Density, formation energy and lattice parameter a for a set of crystals with the cubic perovskite structure

For 11 crystals with the cubic perovskite structure, we calculated the density, formation energy and lattice parameter a using MACE-MPA-0+D3(BJ) as implemented in MACE 0.3.16, and the results are collected here. The mean atomic mass comes from the formula alone and needs no calculation.

```
crystal,mean atomic mass (u),density (g/cm³),formation energy (eV/atom),a (Å)
CaZrO3,36,4.2,-3.2943,4.1396
NaPbI3,122,4.0,-0.9304,6.3199
RbPbI3,135,4.5,-1.2149,6.2992
KNbO3,36,4.6,-2.6514,4.0332
CsSrCl3,65,3.0,-2.5328,5.6556
BaZrO3,55,6.1,-3.4671,4.2332
CsCdCl3,70,4.0,-1.7006,5.2692
CaTiO3,27,3.9,-3.3174,3.8634
CaSnO3,41,5.2,-2.3498,4.0437
SrZrO3,45,5.2,-3.4325,4.1742
TlPbI3,158,5.5,-0.8102,6.2034
```

Crystals with a higher formation energy tend to have a higher mean atomic mass as well. An exception appears for KNbO3 and BaZrO3, where KNbO3 has the higher formation energy (−2.6514 eV/atom against −3.4671 eV/atom) but a lower mean atomic mass (36 u against 55 u). TlPbI3 shows the highest formation energy in the table, at −0.8102 eV/atom, while BaZrO3 shows the lowest, at −3.4671 eV/atom.